The following table summarises calculated mean nearest-neighbour distance and surface energy for 8 films that contain antimony, obtained with PET-MAD-S 1.6+D3(BJ) in UPET.

```json
[
  {"crystal": "Al2SbP(11-20)", "crystal structure": "R3m", "film": "4.1 Å", "mean nearest-neighbour distance (Å)": 2.3835, "surface energy (J/m²)": 0.664},
  {"crystal": "GaInSbAs(11-20)", "crystal structure": "R3m", "film": "4.4 Å", "mean nearest-neighbour distance (Å)": 2.5111, "surface energy (J/m²)": 0.582},
  {"crystal": "LiZnSb(10-10)", "crystal structure": "P6_3mc", "film": "7.7 Å", "mean nearest-neighbour distance (Å)": 2.5891, "surface energy (J/m²)": 1.193},
  {"crystal": "Al4GaSb5(11-20)", "crystal structure": "R3m", "film": "4.4 Å", "mean nearest-neighbour distance (Å)": 2.6133, "surface energy (J/m²)": 0.653},
  {"crystal": "AlGaSbP(11-20)", "crystal structure": "R3m", "film": "8.3 Å", "mean nearest-neighbour distance (Å)": 2.4141, "surface energy (J/m²)": 0.785},
  {"crystal": "AlGa2Sb2As(100)", "crystal structure": "Imm2", "film": "8.6 Å", "mean nearest-neighbour distance (Å)": 2.5406, "surface energy (J/m²)": 0.763},
  {"crystal": "BiSb(11-20)", "crystal structure": "R3m", "film": "11.0 Å", "mean nearest-neighbour distance (Å)": 2.8984, "surface energy (J/m²)": 0.715},
  {"crystal": "AlSb(110)", "crystal structure": "zinc blende", "film": "19.8 Å", "mean nearest-neighbour distance (Å)": 2.6545, "surface energy (J/m²)": 0.771}
]
```

Neither a rising nor a falling tendency of the mean nearest-neighbour distance with the surface energy can be made out in these data.